## Calculated Debye temperature, Young's modulus, volume per atom and minimum optical phonon frequency of crystals of space group Pmm2

This memo collects calculated Debye temperature, Young's modulus, volume per atom and minimum optical phonon frequency for 7 crystals of space group Pmm2. The calculations were run with PBEsol in VASP.

```
crystal      elastic Debye temperature (K)  Young's modulus (GPa)  volume per atom (Å³)  min. optical phonon at Γ (cm⁻¹)
HfTi2VN4                            672.73                    392                   9.6                            196.4
NiIrSi2                             449.84                    262                  12.4                            128.4
NiCu2Pt                             344.49                    196                  12.1                            107.8
Al4As3P                             409.70                    104                  22.3                             84.1
MgPbTeSe                            201.03                     54                  29.2                             47.0
SnPbSeS                             211.31                     63                  26.5                             34.3
Zn2Cd4Te5Se                         181.94                     45                  31.0                             28.6
```

The highest Debye temperature in the table belongs to HfTi2VN4 (672.73 K), and the lowest belongs to Zn2Cd4Te5Se (181.94 K). The Young's modulus and the Debye temperature mostly move in the same direction. A crystal with a higher Young's modulus usually also has a higher Debye temperature. Comparing NiCu2Pt with Al4As3P shows an exception. The Young's modulus of NiCu2Pt is higher (196 GPa against 104 GPa), while its Debye temperature is lower (344.49 K against 409.70 K).